The table below lists the mean nearest-neighbour distance and surface energy of 9 films with (10-10) faces. I calculated all values with MACE-MPA-0 in MACE.

| crystal | crystal structure | film | mean nearest-neighbour distance (Å) | surface energy (J/m²) |
|---|---|---|---|---|
| HfTi2N3(10-10) | P-3m1 | 8.0 Å | 2.042 | 2.534 |
| HfTi2CN2(10-10) | P-3m1 | 10.6 Å | 2.082 | 2.941 |
| Ta2NbC3(10-10) | P-3m1 | 10.9 Å | 2.137 | 2.937 |
| Y2CO(10-10) | R-3m | 5.0 Å | 2.243 | 1.567 |
| VP(10-10) | NiAs type | 5.4 Å | 2.372 | 1.570 |
| Al2Si(10-10) | CdI2 type | 7.4 Å | 2.627 | 0.729 |
| Zn2Al7(10-10) | P-31m | 16.9 Å | 2.787 | 0.802 |
| InSb(10-10) | wurtzite | 12.1 Å | 2.833 | 0.366 |
| Na2Li4InSb(10-10) | R-3m | 6.9 Å | 2.874 | 0.508 |

As a rule of thumb, the mean nearest-neighbour distance and the surface energy pull in opposite directions here: where the mean nearest-neighbour distance is larger, the surface energy tends to be lower. The rule does not hold for HfTi2CN2(10-10) compared with HfTi2N3(10-10). Its mean nearest-neighbour distance is larger (2.082 Å versus 2.042 Å), but its surface energy is higher (2.941 J/m² versus 2.534 J/m²). The largest mean nearest-neighbour distance in the table belongs to Na2Li4InSb(10-10), at 2.874 Å, and the smallest to HfTi2N3(10-10), at 2.042 Å.